A table of change in volume per atom and maximum gap near the Fermi level for point defects in crystals that contain calcium

Here, 18 point defects in crystals that contain calcium are listed with their change in volume per atom and maximum gap near the Fermi level. Each value was computed with r2SCAN in VASP.

| crystal | crystal structure | defect | change in volume (%) | max. gap near the Fermi level (eV) |
|---|---|---|---|---|
| SrCaOsH6 | F-43m | Co-doped, cell of 36 atoms | -1.968 | 1.805 |
| CaHClO | P6_3mc | 12.5% P | 7.100 | 3.213 |
| CaAs2O6 | P-31m | Ge-doped, cell of 27 atoms | 0.569 | 4.338 |
| Ca3AsCl3 | Pm-3m | Se-doped, cell of 28 atoms | 0.642 | 2.288 |
| CaO | rock salt | 12.5% Ge | 12.000 | 0.920 |
| Ca2AsI | P3m1 | 25% Sn | 3.307 | 0.931 |
| CaH2CClO3 | C2/m | Sc-doped, cell of 32 atoms | -3.535 | 3.161 |
| Ca2NbBiO6 | Amm2 | Pb-doped, cell of 40 atoms | -0.835 | 3.422 |
| CaCrF4 | I4/mcm | Cl-doped, cell of 24 atoms | 4.961 | 1.833 |
| Ca3LiMgB3N6 | R-3m | C-doped, cell of 28 atoms | 1.409 | 1.513 |
| CaMg2Bi2 | P-3m1 | Li-doped, cell of 30 atoms | -0.580 | 1.159 |
| Ca5P8 | C2/m | La-doped, cell of 26 atoms | 0.571 | 1.293 |
| Ba2CaWO6 | I4/m | K-doped, cell of 30 atoms | 0.225 | 3.270 |
| CaH2 | Pnma | Y-doped, cell of 24 atoms | -0.616 | 3.344 |
| NaCa2TlI6 | Amm2 | Se-doped, cell of 30 atoms | -1.563 | 3.337 |
| Ca3CdO4 | Cmmm | Cl-doped, cell of 32 atoms | 5.155 | 2.826 |
| CaMgC2O6 | R-3 | Al-doped, cell of 40 atoms | 1.893 | 4.794 |
| CaClF | P4/nmm | Rb-doped, cell of 24 atoms | 5.798 | 6.528 |

- Among these crystals, the change in volume per atom is largest for CaO with 12.5% Ge, with 12.000 %. It is smallest for Sc-doped CaH2CClO3, with -3.535 %.
- Knowing the maximum gap near the Fermi level of a crystal in this table does not help much to guess its change in volume per atom.
- CaO with 12.5% Ge has a maximum gap near the Fermi level of 0.920 eV, and Ca2AsI with 25% Sn has 0.931 eV. These are nearly the same. Their values of change in volume per atom, 12.000 % and 3.307 %, are clearly different.